# Maximum shift of a host atom and outward shift of the neighbours of point defects in crystals that contain indium

This table holds calculated values for 9 point defects in crystals that contain indium. It gives their maximum shift of a host atom and outward shift of the neighbours. PET-OMAD-S in UPET was used.

```json
[
  {"crystal": "Ga3In4AsP6", "crystal structure": "Cm", "defect": "P vacancy (site 2 of 6), cell of 27 atoms", "max. shift of a host atom (Å)": 0.406, "mean outward shift of neighbours (Å)": -0.2},
  {"crystal": "AlGa2InO6", "crystal structure": "R3", "defect": "In-on-Al antisite, cell of 40 atoms", "max. shift of a host atom (Å)": 0.223, "mean outward shift of neighbours (Å)": 0.2},
  {"crystal": "In7As2P5", "crystal structure": "C2", "defect": "In-on-P antisite (site 3 of 3), cell of 28 atoms", "max. shift of a host atom (Å)": 0.220, "mean outward shift of neighbours (Å)": 0.2},
  {"crystal": "AlGaIn2P4", "crystal structure": "P3m1", "defect": "Al-on-In antisite (site 1 of 2), cell of 32 atoms", "max. shift of a host atom (Å)": 0.145, "mean outward shift of neighbours (Å)": -0.1},
  {"crystal": "In4CuAg", "crystal structure": "I422", "defect": "Ag vacancy, cell of 23 atoms", "max. shift of a host atom (Å)": 0.138, "mean outward shift of neighbours (Å)": -0.1},
  {"crystal": "In7Bi", "crystal structure": "P-6m2", "defect": "In vacancy (site 2 of 3), cell of 23 atoms", "max. shift of a host atom (Å)": 0.093, "mean outward shift of neighbours (Å)": 0.0},
  {"crystal": "Y3InP4", "crystal structure": "Pm-3m", "defect": "P vacancy (next to 6 Y), cell of 31 atoms", "max. shift of a host atom (Å)": 0.083, "mean outward shift of neighbours (Å)": 0.1},
  {"crystal": "Ga4InCu3O8", "crystal structure": "Pmm2", "defect": "Cu vacancy (site 1 of 3), cell of 31 atoms", "max. shift of a host atom (Å)": 0.072, "mean outward shift of neighbours (Å)": 0.1},
  {"crystal": "Ti4AlInC2", "crystal structure": "P-6m2", "defect": "Ti-on-In antisite, −1.5% biaxial strain in the (0001) plane, cell of 32 atoms", "max. shift of a host atom (Å)": 0.022, "mean outward shift of neighbours (Å)": 0.0}
]
```

In this table, the outward shift of the neighbours does not follow the maximum shift of a host atom in any clear way. Split the table into the 4 crystals that contain phosphorus and the rest. The mean maximum shift of a host atom is 0.213 Å for the first group and 0.110 Å for the second.